Crystals of three elements and their maximum atomic spin moment and volume per atom

The maximum atomic spin moment and volume per atom of 14 crystals of three elements were calculated with PBE in VASP, and the results are collected in the following table.

| crystal | structure | max. spin moment of an atom (μB) | volume per atom (Å³) |
|---|---|---|---|
| ZnCo3F8 | P2/m | 2.7 | 12.0 |
| Y3Mn4Si4 | Immm | 2.5 | 17.0 |
| Mn8Pd4B | Fd-3m | 3.8 | 15.7 |
| MnCr2B | Pnma | 1.3 | 10.0 |
| Fe3BiO8 | R-3m | 1.5 | 12.5 |
| Hf3FeSi3 | Pnma | 0.0 | 16.1 |
| SrGaCo | Pbcm | 0.1 | 21.1 |
| AlNi2Ag | P3m1 | 0.4 | 13.6 |
| Fe4Ge6Pb | I-42m | 0.6 | 15.9 |
| MnNiSb | I-4m2 | 3.7 | 17.4 |
| TaMnO4 | C2/m | 3.6 | 13.1 |
| La5V2Ru3 | I2_13 | 1.6 | 25.0 |
| Ca2Co7P4 | Pmn2_1 | 0.4 | 13.1 |
| Co3Cu3Sn2 | R3m | 1.5 | 13.8 |

Neither a rising nor a falling trend of the volume per atom with the maximum atomic spin moment can be identified in these data.

With PBE, volumes usually come out slightly too large, and densities correspondingly slightly too low.